Below are substitution energy, distance to the site's neighbours and change in volume per atom of 16 point defects in crystals that contain oxygen. All values come from PET-OMAD-S+D3(BJ) calculations in UPET 0.3.1.

| crystal | crystal structure | defect | substitution energy (eV) | mean distance to neighbours (Å) | change in volume (%) |
|---|---|---|---|---|---|
| Ba2TiSnO6 | Amm2 | Bi-doped, cell of 40 atoms | 7.269 | 2.17 | 3.61 |
| Mg3Zn2O5 | I4/mmm | Bi-doped, cell of 50 atoms | 6.631 | 2.29 | 3.88 |
| GaInCu2O4 | P-3m1 | Hg-doped, cell of 32 atoms | 4.256 | 2.28 | 4.34 |
| CaMg3O8 | R-3 | Na-doped, cell of 48 atoms | 3.285 | 2.23 | 1.14 |
| Y2O3 | P-3m1 | La-doped, cell of 45 atoms | 2.719 | 2.47 | 1.34 |
| TiO2 | P4_2/mnm | Al-doped, +1.2% biaxial strain in the (001) plane, cell of 24 atoms | 2.477 | 1.93 | -0.54 |
| Mg5ZnO6 | C2/m | Al-doped, cell of 24 atoms | 1.802 | 1.98 | 0.24 |
| GeSn3O8 | Cmmm | Ga-doped, cell of 24 atoms | 1.314 | 2.00 | -1.82 |
| SrTiO3 | cubic perovskite | Si-doped, cell of 40 atoms | 1.244 | 1.83 | -2.19 |
| Li2NbBiO6 | R3 | Pb-doped, cell of 70 atoms | 0.918 | 2.18 | 2.02 |
| K3TaO8 | I-42m | Na-doped, cell of 24 atoms | 0.639 | 2.62 | -3.27 |
| HfTiO4 | C2/m | Zr-doped, cell of 36 atoms | 0.369 | 2.06 | 0.22 |
| Sc2CdO4 | R3m | Zn-doped, cell of 28 atoms | -0.743 | 2.00 | -2.67 |
| Ga3InCu4O8 | P2/m | Si-doped, cell of 32 atoms | -0.936 | 1.84 | -1.48 |
| AlGa3O6 | Cm | Si-doped, cell of 30 atoms | -1.458 | 1.66 | -0.57 |
| SnO2 | I4_1/amd | Ti-doped, cell of 30 atoms | -3.821 | 1.97 | -1.60 |

Of the crystals listed, Hg-doped GaInCu2O4 has the largest change in volume per atom (4.34 %) and Na-doped K3TaO8 the smallest change in volume per atom (-3.27 %). Where the substitution energy is higher, the change in volume per atom is mostly larger as well. One exception is Al-doped TiO2 compared with Pb-doped Li2NbBiO6: its substitution energy is higher (2.477 eV against 0.918 eV), but its change in volume per atom is smaller (-0.54 % against 2.02 %). The tendency also fails for Ga-doped GeSn3O8 and Zr-doped HfTiO4. With substitution energy values of 1.314 eV and 0.369 eV, Ga-doped GeSn3O8 has the higher substitution energy, yet its change in volume per atom, -1.82 %, is smaller than that of Zr-doped HfTiO4, 0.22 %.